Density and volume per atom of 7 crystals of space group Fmm2, from GFN1-xTB calculations in tblite. The calculations leave open whether every crystal here can be made. Some are known only on paper.

```
crystal      density (g/cm³)  volume per atom (Å³)
PtRu7                  12.91                  14.5
Al2Ga2SbAs3             4.70                  23.9
Al2In2AsP3              3.96                  23.7
AlGaAsP                 3.79                  22.2
B8SbN7                  3.12                  10.2
B8AsN7                  2.75                   9.8
B8PN7                   2.29                   9.8
```

Where density is higher, volume per atom is mostly larger as well. PtRu7 and Al2In2AsP3 go against this. PtRu7 has the higher density (12.91 g/cm³ against 3.96 g/cm³) but a smaller volume per atom (14.5 Å³ against 23.7 Å³). Mean atomic mass over volume per atom gives the density. In units of u and Å³, the factor 1.6605 converts the ratio to g/cm³. Averaged over the 3 crystals that contain aluminium, volume per atom is 23.3 Å³. The remaining crystals average 11.1 Å³.